The table lists the lattice parameter c and band gap of 7 crystals of space group P2_1. We calculate all values with PBE+D3(BJ) in VASP 6.6.1.

<table>
<tr><th>crystal</th><th>c (Å)</th><th>band gap (eV)</th></tr>
<tr><td>Sb3AsO6</td><td>5.612</td><td>2.885</td></tr>
<tr><td>KNbCl6</td><td>6.729</td><td>2.193</td></tr>
<tr><td>SiGeO4</td><td>6.918</td><td>4.046</td></tr>
<tr><td>Li2H2SO5</td><td>8.114</td><td>5.904</td></tr>
<tr><td>CuH4C5SN3</td><td>8.164</td><td>1.283</td></tr>
<tr><td>Li2H2SeO5</td><td>8.414</td><td>4.104</td></tr>
<tr><td>SbAsSeSI2</td><td>8.461</td><td>1.302</td></tr>
</table>

The entries do not reveal a consistent dependence of the lattice parameter c on the band gap. The 4 crystals that contain oxygen have a mean band gap of 4.235 eV, and the remaining ones a mean band gap of 1.593 eV. SiGeO4 and Li2H2SeO5 show that a similar band gap (4.046 eV, 4.104 eV) does not imply a similar lattice parameter c (6.918 Å, 8.414 Å). With 5.904 eV, Li2H2SO5 reaches the largest band gap of the set. CuH4C5SN3 marks the other end with 1.283 eV.